### Computed layer spacing and minimum direct gap in sheets that contain chlorine

Below are 10 sheets that contain chlorine. Their layer spacing and minimum direct gap come from PBE+D3(BJ) calculations run in the unnamed plane-wave code.

| crystal | form | layer spacing (Å) | minimum direct gap (eV) |
|---|---|---|---|
| TiAsCl | 3 layers | 5.9426 | 0.7 |
| PdPtCl4 | 2 layers | 5.0106 | 1.1 |
| Re3Se4Cl | 2 layers | 8.0491 | 1.3 |
| GaTeCl | 2 layers | 7.2009 | 2.3 |
| LiBiBr2Cl2 | 2 layers | 5.0046 | 3.1 |
| CdCl2 | 5 layers | 5.8657 | 3.6 |
| MgCdCl4 | 2 layers | 5.8871 | 4.1 |
| LuYCl6 | 2 layers | 5.9957 | 4.9 |
| AlCl3 | 4 layers | 5.8730 | 5.3 |
| MgCl2 | parallel, Cl over Mg | 5.8836 | 5.9 |

In this table the minimum direct gap and the layer spacing show no clear relation.